Formation energies of crystals of space group I4mm

Using SIESTA at the WC level, we have calculated the formation energies of 16 crystals of space group I4mm, and the table below sets them side by side. Only the mean atomic mass stands apart from the calculated values, because it is determined by the formula.

\begin{tabular}{lrr}
\hline
crystal & mean atomic mass (u) & formation energy (eV/atom) \\
\hline
Ba3CaCl4F4 & 56 & -3.43 \\
BaSrTi2O6 & 42 & -3.40 \\
BaCa3Cl4F4 & 40 & -3.35 \\
TaNbO5 & 51 & -2.71 \\
ZrWO5 & 51 & -2.65 \\
ZrTiPb2O6 & 65 & -2.55 \\
TaVO5 & 45 & -2.50 \\
ZrTiGe2O6 & 38 & -2.35 \\
TaSbO5 & 55 & -1.77 \\
LaRhGe3 & 92 & -0.78 \\
TaNb3Ge4Sb2As2 & 95 & -0.36 \\
Ni4Pd3SiGe4 & 73 & -0.31 \\
TaSbS5 & 66 & -0.21 \\
TaNb3Zn2Ge4Sb2 & 94 & -0.07 \\
Ni6SbTe2 & 81 & -0.06 \\
KFe2BiAs & 87 & -0.03 \\
\hline
\end{tabular}

In the table, KFe2BiAs has the highest formation energy and Ba3CaCl4F4 the lowest, with values of -0.03 eV/atom and -3.43 eV/atom respectively. In most cases, a crystal with a higher mean atomic mass also has a higher formation energy, though this should be read as a tendency rather than a strict rule.

Ba3CaCl4F4 is one case that doesn't fit. Its mean atomic mass of 56 u is higher than the 38 u of ZrTiGe2O6. Its formation energy of -3.43 eV/atom is lower than the -2.35 eV/atom of ZrTiGe2O6. Splitting the table into the 3 crystals that contain barium and those that do not, we find mean values of the formation energy of -3.39 eV/atom and -1.26 eV/atom respectively. A similar mean atomic mass does not guarantee a similar formation energy. For ZrTiPb2O6 and TaSbS5 the mean atomic mass is 65 u and 66 u, but the formation energy is -2.55 eV/atom and -0.21 eV/atom.